# Calculated density of states near the Fermi level, net spin moment per atom and degree of spin polarisation near the Fermi level for crystals with the rock-salt structure

FLEUR calculations at the PBE level provide the density of states near the Fermi level, net spin moment per atom and degree of spin polarisation near the Fermi level listed here for 13 crystals with the rock-salt structure. PBEsol was used beforehand to relax the crystal structures. Mean atomic masses in the table follow from the formulas and are not results of the calculations.

```
crystal	mean atomic mass (u)	DOS within 0.2 eV of the Fermi level (states/eV per atom)	net moment per atom (μB)	degree of spin polarisation (%)
TmN	91	4.918	0.94	94
TmP	100	5.872	0.82	92
TmAs	122	5.963	0.80	91
TmSb	145	6.185	0.76	91
NiCl	47	0.733	0.49	89
VSe	65	1.341	1.39	84
GdN	86	0.053	3.50	82
FeAs	65	1.513	1.08	63
FeSi	42	1.414	0.60	63
GdP	94	0.102	3.49	40
GdAs	116	0.099	3.49	39
GdC	85	1.088	3.42	23
MnAs	65	0.617	1.76	11
```

As a rule, a higher degree of spin polarisation near the Fermi level goes with a higher density of states near the Fermi level in this table, though not in every case. Compared with GdC, GdN has the higher degree of spin polarisation near the Fermi level (82 % against 23 %), yet its density of states near the Fermi level, at 0.053 states/eV per atom against 1.088 states/eV per atom, is lower. Down the group, with all else equal, the degree of spin polarisation near the Fermi level falls step by step: GdN 82 %, GdP 40 %, GdAs 39 %.